Crystals of space group Pmmm that contain nitrogen compared by lattice parameter b and Young's modulus

Each row gives one of 13 crystals of space group Pmmm that contain nitrogen. The columns hold the lattice parameter b and Young's modulus, as calculated with PBEsol in the unnamed code.

| crystal | b (Å) | Young's modulus (GPa) |
|---|---|---|
| Y3Sc4InN8 | 6.557 | 315.00 |
| Y3Sc4GaN8 | 6.493 | 310.99 |
| Y3Sc4AlN8 | 6.489 | 330.67 |
| Li5MoAsPN | 5.313 | 133.14 |
| Sc3InN4 | 4.522 | 336.22 |
| ZrHf3N4 | 4.515 | 420.59 |
| Hf3NbN4 | 4.478 | 420.31 |
| Sc3GaN4 | 4.451 | 348.40 |
| Hf3VN4 | 4.440 | 402.10 |
| Sc3AlN4 | 4.417 | 394.31 |
| ZrHfTi2N4 | 4.381 | 441.40 |
| Ti3NbN4 | 4.260 | 491.50 |
| Ti3MoN4 | 4.231 | 412.38 |

In this table, the Young's modulus tends to be lower where the lattice parameter b is larger. ZrHf3N4 and Sc3AlN4 do not fit the tendency. The lattice parameter b is 4.515 Å for ZrHf3N4 and 4.417 Å for Sc3AlN4. The Young's modulus is 420.59 GPa for ZrHf3N4 and 394.31 GPa for Sc3AlN4, so the Young's modulus of ZrHf3N4 is higher. Of all entries, Ti3NbN4 shows the highest Young's modulus (491.50 GPa). The lowest Young's modulus belongs to Li5MoAsPN (133.14 GPa). Split the table into the 3 crystals that contain titanium and the rest. The mean Young's modulus is 448.43 GPa for the first group and 341.17 GPa for the second. Along Sc3AlN4 394.31 GPa, Sc3GaN4 348.40 GPa, Sc3InN4 336.22 GPa, only one element changes, each time to the next one down its group. The Young's modulus drops with each step. The calculations say nothing about whether these crystals can be made. Some have only been computed.